The values in the table were not taken from experiment but calculated with PBE+D3(BJ) in GPAW 26.7.0: they gave the elastic constant C11 and density of states near the Fermi level of 10 crystals that contain sulfur.

| crystal | C11 (GPa) | DOS within 0.2 eV of the Fermi level (states/eV per atom) |
|---|---|---|
| TiS2 (CdI2 type) | 148.64 | 0.17 |
| GeSeS (P-3m1) | 124.09 | 0.20 |
| Ti2SeS3 (P3m1) | 137.81 | 0.22 |
| Sn2SeS3 (P3m1) | 120.90 | 0.35 |
| GaS (P6_3/mmc) | 109.87 | 0.37 |
| GaCuS2 (P4/mmm) | 161.90 | 0.38 |
| ReSnS4 (P-6m2) | 154.07 | 0.38 |
| TaS2 (CdI2 type) | 185.18 | 0.47 |
| NbS2 (CdI2 type) | 176.37 | 0.54 |
| TaS2 (R3m) | 205.29 | 0.73 |

Reading down the column, we found the highest elastic constant C11 for TaS2 (R3m) (205.29 GPa) and the lowest elastic constant C11 for GaS (109.87 GPa). Crystals with a higher elastic constant C11 mostly had a higher density of states near the Fermi level as well, though the tendency was not strict.

For TiS2 compared with GaS, the tendency was reversed. The elastic constant C11 was 148.64 GPa against 109.87 GPa, while the density of states near the Fermi level was 0.17 states/eV per atom against 0.37 states/eV per atom, so TiS2 had the higher elastic constant C11 and still the lower density of states near the Fermi level. Averaged over the 3 crystals that contain selenium, the elastic constant C11 was 127.60 GPa. The remaining crystals averaged 163.05 GPa.